Table of calculated Fermi velocity and density of states near the Fermi level for crystals of four elements

Calculations with LDA, carried out in GPAW 26.7.0, provided the Fermi velocity and density of states near the Fermi level of the 10 crystals of four elements given in the table. The geometries were not relaxed in these calculations but had been optimized earlier with PBEsol. The mean atomic mass depends only on the chemical formula and is therefore not a result of the calculations.

| crystal | structure | mean Fermi velocity (×10⁵ m/s) | mean atomic mass (u) | DOS within 0.2 eV of the Fermi level (states/eV per atom) |
|---|---|---|---|---|
| TiCuRuW | P4mm | 3.2 | 99 | 0.73 |
| NiPdSiGe | P4mm | 6.6 | 66 | 0.29 |
| HgPbSeS | Pmm2 | 6.4 | 130 | 0.19 |
| MnCdFePb | P4mm | 2.6 | 108 | 0.96 |
| NiIrSiGe | P4mm | 4.8 | 88 | 0.39 |
| TiCuIrW | P4mm | 2.3 | 122 | 0.80 |
| NiPtSiGe | P4mm | 6.1 | 89 | 0.27 |
| MnFeNiPt | P4mm | 2.1 | 91 | 1.39 |
| PdPtSbAs | P3m1 | 6.3 | 125 | 0.53 |
| HfWSiC | R3m | 3.9 | 101 | 0.42 |

The density of states near the Fermi level ranges from 0.19 states/eV per atom for HgPbSeS to 1.39 states/eV per atom for MnFeNiPt. In general, a higher density of states near the Fermi level is accompanied by a lower Fermi velocity.

One deviation from the trend is found when PdPtSbAs is compared with NiIrSiGe: with a higher density of states near the Fermi level (0.53 states/eV per atom against 0.39 states/eV per atom), PdPtSbAs nevertheless has a Fermi velocity that is higher (6.3 ×10⁵ m/s against 4.8 ×10⁵ m/s). When the crystals are divided according to whether they contain silicon, the mean density of states near the Fermi level is 0.34 states/eV per atom for the 4 that do and 0.77 states/eV per atom for those that do not. From calculations of this kind it is not apparent whether all of these crystals can be made. Some of them exist only on paper.